Here are 13 films with (001) faces. For each one the table gives the density of states near the Fermi level and work function. These are calculated values, from rSCAN runs in GPAW 26.7.0. Before these calculations, each crystal structure had been relaxed with PBEsol.

```
crystal           crystal structure                     film  DOS within 0.2 eV of the Fermi level (states/eV per atom)  work function (eV)
Ga(001)                        Cmce                    9.0 Å                                                       0.24               4.281
Au(001)                         fcc                    6.1 Å                                                       0.28               5.210
MoGe2(001)                   I4/mmm                   16.4 Å                                                       0.37               4.554
IrGe(001)                         –   9 Å, Ge at the surface                                                       0.41               4.694
W3Si4Ge2(001)                  C2/m                   13.5 Å                                                       0.42               4.137
HfTa2Si4Ge2(001)                  –  13 Å, Si at the surface                                                       0.43               4.330
TiSi2(001)                     Cmcm                    5.3 Å                                                       0.47               4.557
ScSe(001)                 rock salt                   13.5 Å                                                       0.56               3.124
BaSi(001)                      Cmcm                   10.2 Å                                                       0.64               2.546
Co3Cu(001)                        –   8 Å, Cu at the surface                                                       0.87               4.987
CaBi2(001)                     Cmcm                    6.8 Å                                                       0.89               4.066
MnCo3(001)                        –   8 Å, Mn at the surface                                                       1.00               5.031
Ni(001)                         fcc                   10.4 Å                                                       1.23               5.093
```

The largest work function belongs to Au(001), with 5.210 eV. The smallest work function belongs to BaSi(001), with 2.546 eV. Knowing the density of states near the Fermi level of a crystal here does not help to guess its work function.